We computed the volume per atom and density of 9 crystals of space group P-6m2 with PBEsol in the unnamed plane-wave code. The values are listed below.

```
crystal       volume per atom (Å³)  density (g/cm³)
MnMoN2                        9.02             8.23
HfTi3N4                       9.85             7.97
Zr3HfNb4N8                   11.01             8.82
Y2ScAlO6                     12.50             4.59
ZnIn2SnO6                    12.69             6.67
La2AlGaNi8                   14.44             8.09
HfAlW                        17.29            12.46
AlGaIn2Sn8P4                 23.39             6.21
Pb4Se3S                      34.05             6.69
```

For these crystals, the volume per atom and the density appear to vary independently of each other. Density equals mean atomic mass over volume per atom. If these are given in u and Å³, the factor 1.6605 converts the ratio to g/cm³. At the two ends of the range in volume per atom are Pb4Se3S, with 34.05 Å³, and MnMoN2, with 9.02 Å³.